The table below holds 13 crystals of space group Amm2. Its columns give the formation energy and mean nearest-neighbour distance. The values come from calculations with PBE in VASP 6.6.1.

| crystal | formation energy (eV/atom) | mean nearest-neighbour distance (Å) |
|---|---|---|
| NiPd5Si2Ge | -0.59 | 2.43 |
| Nb2WCN2 | -0.77 | 2.21 |
| NbInGe2O6 | -1.73 | 1.94 |
| Zn3CdO4 | -1.29 | 2.01 |
| Mg14SiSb | 0.01 | 3.09 |
| TaNb4C5 | -0.21 | 2.27 |
| K4Sb2O5 | -1.45 | 2.25 |
| NbVTe5 | -0.06 | 2.69 |
| Al2In6SbAs7 | -0.26 | 2.59 |
| Ba2AlSb | -0.63 | 3.23 |
| TaNb4C3N2 | -0.62 | 2.24 |
| Sc3Cu2AuSi3 | -0.70 | 2.57 |
| ZrHfCo4Si3Ge | -0.70 | 2.37 |

The formation energy and the mean nearest-neighbour distance tend to go together. A higher formation energy mostly comes with a larger mean nearest-neighbour distance. An exception appears with TaNb4C5 and Ba2AlSb. Of the two, TaNb4C5 has the higher formation energy: -0.21 eV/atom versus -0.63 eV/atom. Its mean nearest-neighbour distance, however, is smaller: 2.27 Å versus 3.23 Å. TaNb4C3N2 and Sc3Cu2AuSi3 give another counterexample. Here TaNb4C3N2 has a higher formation energy than Sc3Cu2AuSi3, at -0.62 eV/atom versus -0.70 eV/atom. But the mean nearest-neighbour distance of TaNb4C3N2 is smaller, at 2.24 Å versus 2.57 Å. The largest mean nearest-neighbour distance in the table is that of Ba2AlSb. The smallest is that of NbInGe2O6. The formation energy of Ba2AlSb is -0.63 eV/atom, and that of TaNb4C3N2 is -0.62 eV/atom. These are close. The mean nearest-neighbour distance is not: 3.23 Å for Ba2AlSb, 2.24 Å for TaNb4C3N2.